This table lists 16 crystals that contain cobalt with their product of resistivity and mean free path and net spin moment per atom. All values were calculated with PBE in VASP.

\begin{tabular}{lrrr}
\hline
crystal & structure & resistivity × mean free path (×10⁻¹⁶ Ω m²) & net moment per atom (μB) \\
\hline
MgCo3C & Pm-3m & 16.324 & 0.2 \\
CoPdGe & P3m1 & 10.644 & 0.4 \\
Ti2AlCo & R3m & 13.797 & 0.1 \\
CaCo2P2 & I4/mmm & 13.455 & 0.2 \\
FeCo2Ni & P4mm & 7.216 & 1.6 \\
Al3Co & R-3m & 9.555 & 0.1 \\
MnCo2Ni & P4mm & 7.305 & 1.0 \\
CoAg & P4/nmm & 8.465 & 0.9 \\
CoPdPt & P3m1 & 6.376 & 0.9 \\
FeCoPt2 & I-4m2 & 9.402 & 1.4 \\
Al3CoAg & R3m & 9.805 & 0.2 \\
CoCu2Pt & P2/m & 8.467 & 0.5 \\
Co2NiPt & Cmmm & 6.555 & 1.1 \\
FeCo2 & I4/mmm & 7.005 & 1.9 \\
Co2NiRu & Pmm2 & 7.211 & 0.9 \\
Co2PdPt & I4/mmm & 6.882 & 1.1 \\
\hline
\end{tabular}

At the top end of the product of resistivity and mean free path range stands MgCo3C with 16.324 ×10⁻¹⁶ Ω m². The bottom end is CoPdPt with 6.376 ×10⁻¹⁶ Ω m². A larger net spin moment per atom usually comes with a smaller product of resistivity and mean free path in this table, with some exceptions.

For FeCo2Ni and CoPdPt the tendency is reversed: net spin moment per atom 1.6 μB against 0.9 μB, product of resistivity and mean free path 7.216 ×10⁻¹⁶ Ω m² against 6.376 ×10⁻¹⁶ Ω m², so FeCo2Ni has the larger net spin moment per atom but the larger product of resistivity and mean free path. A mean product of resistivity and mean free path of 7.072 ×10⁻¹⁶ Ω m² is found for the 4 crystals that contain nickel, and one of 10.015 ×10⁻¹⁶ Ω m² for all others.